**Table: elastic constant C12, shear modulus and elastic constant C13 for crystals of three elements**

For 9 crystals of three elements we calculated the elastic constant C12, shear modulus and elastic constant C13 with SevenNet-0 in SevenNet, and the results are in the table below.

| crystal | structure | C12 (GPa) | shear modulus (GPa) | C13 (GPa) |
|---|---|---|---|---|
| Nb4CN3 | P-3m1 | 203 | 93.8 | 236 |
| TaW2C3 | P-6m2 | 253 | 121.0 | 234 |
| WMo2N | P6_3/mmc | 270 | 49.6 | 215 |
| Ni2Pt12Ru | I4/m | 177 | 47.0 | 208 |
| TaW2N3 | P-6m2 | 329 | 93.9 | 203 |
| ZrHf3N4 | P-6m2 | 197 | 107.6 | 182 |
| ZrTaC | R3m | 144 | 52.3 | 147 |
| Ba3V2O7 | I4/mmm | 61 | 46.5 | 59 |
| NaYBi | I4/mmm | 20 | 4.3 | 16 |

TaW2C3 comes out with the highest shear modulus, at 121.0 GPa, while NaYBi has the lowest shear modulus, at 4.3 GPa. On the whole, the shear modulus and the elastic constant C12 go up together: a higher shear modulus tends to come with a higher elastic constant C12. ZrHf3N4 and WMo2N do not follow this. The shear modulus of ZrHf3N4 is higher (107.6 GPa versus 49.6 GPa), but its elastic constant C12 of 197 GPa is lower than the 270 GPa of WMo2N.